Here are 11 crystals that contain titanium with their Young's modulus and density. The values come from optB88-vdW calculations run in VASP 6.6.1.

| crystal | structure | Young's modulus (GPa) | density (g/cm³) |
|---|---|---|---|
| Li2TiAl | Heusler | 107.87 | 2.50 |
| TiAl | P4/mmm | 167.54 | 3.86 |
| CaTiO3 | cubic perovskite | 272.84 | 3.89 |
| SrCaTi2O6 | Fm-3m | 279.07 | 4.48 |
| TiN | rock salt | 466.47 | 5.37 |
| TiCu3 | Cu3Au type | 69.11 | 7.35 |
| TiMo | Cmmm | 127.95 | 7.55 |
| TiNi3 | Cu3Au type | 233.07 | 7.97 |
| PbTiO3 | cubic perovskite | 249.75 | 8.17 |
| TiPtSi | half-Heusler | 173.93 | 8.76 |
| TiTaW2 | Heusler | 161.96 | 14.99 |

Density and Young's modulus show no clear connection in this set of crystals. The highest Young's modulus belongs to TiN (466.47 GPa), the lowest to TiCu3 (69.11 GPa).